### Comparing effective electron mass and minimum direct gap across crystals that contain antimony

The table gives calculated effective electron mass and minimum direct gap for 17 crystals that contain antimony. The calculations were done in VASP at the TASK level. The structures we used were relaxed beforehand with a different method, r2SCAN. We did not need any calculation for the mean atomic mass, because it comes straight from the formula.

```
crystal        structure  mean atomic mass (u)  electron mass (mₑ)  minimum direct gap (eV)
CaAlSbS              R3m                 55.22               0.392                     2.92
MgSiSbAs      I2_12_12_1                 62.27               0.261                     1.65
AlCdSbS              R3m                 73.30               0.221                     1.42
ZnSiSbAs      I2_12_12_1                 72.54               0.139                     1.19
AlGa4Sb5           I-4m2                 91.47               0.058                     1.00
AlGa3Sb2As2         Cmm2                 78.69               0.150                     1.00
ZnAlSbS              R3m                 61.55               0.232                     0.99
AlGa3Sb3P           Pmm2                 79.05               0.165                     0.91
SrCaSb            I4/mmm                 83.15               0.749                     0.78
Al2GaSbAs2          P3m1                 65.88               0.104                     0.76
Al5Ga3Sb4As4          Cm                 70.68               0.218                     0.73
GaB2SbAs2           P3m1                 60.49               0.152                     0.72
AlGa2InSb4          P3m1                 96.04               0.063                     0.58
AlHgSbS              R3m                 95.35               0.125                     0.49
Ga2InSb3            Imm2                103.26               0.026                     0.46
AlGaSbAs            P3m1                 73.35               0.099                     0.44
GaIn2SbAs2         I-4m2                 95.16               0.026                     0.33
```

Crystals with a larger effective electron mass mostly also have a larger minimum direct gap. One case that goes against this is GaB2SbAs2 compared with AlGa4Sb5. With an effective electron mass of 0.152 mₑ against 0.058 mₑ, GaB2SbAs2 has the larger effective electron mass, but its minimum direct gap of 0.72 eV is smaller than the 1.00 eV of AlGa4Sb5.